This table holds calculated mean nearest-neighbour distance and work function for 12 films that contain lithium. The calculations used PBEsol and were run in GPAW 26.7.0.

| crystal | crystal structure | film | mean nearest-neighbour distance (Å) | work function (eV) |
|---|---|---|---|---|
| LiBi(110) | P4/mmm | 21.3 Å | 3.08 | 3.8 |
| Na2Li3In4(0001) | – | 9 Å, Na at the surface | 2.89 | 2.3 |
| LiCd(111) | Fd-3m | 3.8 Å | 2.79 | 3.6 |
| Li3Ag(110) | Fm-3m | 9.1 Å | 2.74 | 3.3 |
| Li3As(111) | Cu3Au type | 9.1 Å | 2.69 | 3.8 |
| Li9Al4(001) | P-1 | 5.1 Å | 2.68 | 2.9 |
| LiGa2Ir(110) | Heusler | 6.4 Å | 2.57 | 4.4 |
| LiAlBr4(100) | Cmmm | 4.2 Å | 2.54 | 6.0 |
| Li2GaPt(110) | F-43m | 4.2 Å | 2.54 | 3.5 |
| LiZn(111) | Fd-3m | 7.0 Å | 2.54 | 2.9 |
| Li2AuP(0001) | P6_3/mmc | 7.7 Å | 2.51 | 1.8 |
| LiBeCuIr(110) | F-43m | 3.9 Å | 2.37 | 3.9 |

The mean nearest-neighbour distance does not follow the work function in any clear way in these data. LiAlBr4(100) has the largest work function in the table, at 6.0 eV. Li2AuP(0001) has the smallest, at 1.8 eV.